# Calculated mean nearest-neighbour distance, density, formation energy and density of states near the Fermi level of crystals of space group P3m1

Listed below are 7 crystals of space group P3m1 together with their mean nearest-neighbour distance, density, formation energy and density of states near the Fermi level, as calculated in CP2K at the PBE level.

\begin{tabular}{lrrrr}
\hline
crystal & mean nearest-neighbour distance (Å) & density (g/cm³) & formation energy (eV/atom) & DOS within 0.2 eV of the Fermi level (states/eV per atom) \\
\hline
AlGa3SbN3 & 2.0625 & 5.22 & -0.42 & 0.16 \\
Ti2VCN2 & 2.0962 & 5.46 & -1.32 & 0.47 \\
NbMo2CN2 & 2.1923 & 8.44 & -0.53 & 0.33 \\
Ta2W3C2N3 & 2.1970 & 15.38 & -0.65 & 0.18 \\
Al2SbP3 & 2.4229 & 3.09 & -0.21 & 0.28 \\
GaSb2AsP2 & 2.5540 & 4.07 & 0.09 & 0.20 \\
SiSn3 & 2.7080 & 4.91 & 0.14 & 0.09 \\
\hline
\end{tabular}

Of the crystals listed, Ta2W3C2N3 has the highest density (15.38 g/cm³) and Al2SbP3 the lowest (3.09 g/cm³). There is a tendency, rather than a strict rule, for a higher density to accompany a lower formation energy. One case running against this is SiSn3, whose density (4.91 g/cm³) exceeds that of Al2SbP3 (3.09 g/cm³) while its formation energy (0.14 eV/atom) is higher than that of Al2SbP3 (−0.21 eV/atom). Averaged over the 3 crystals that contain carbon, the density is 9.76 g/cm³. For the remaining crystals it is 4.32 g/cm³.